For each of 7 crystals of three elements, we calculated the volume per atom and formation energy with PET-OMat-S, using UPET, and the results are collected in the table below.

```
crystal               volume per atom (Å³)  formation energy (eV/atom)
La2CdGe (Amm2)                       29.55                      −0.551
CeAlSn (I4_1md)                      25.93                      −0.436
ZrHfC (Pmn2_1)                       16.81                      −0.646
Ta2CoCu (P4/mmm)                     14.63                       0.004
NiPtSi2 (Cc)                         13.80                      −0.562
VFeSi (half-Heusler)                 13.58                      −0.332
TiAl3Ni4 (Im-3m)                     12.44                      −0.573
```

The volume per atom ranges from 12.44 Å³ for TiAl3Ni4 up to 29.55 Å³ for La2CdGe. If you compare the formation energy with the volume per atom crystal by crystal, no clear trend appears.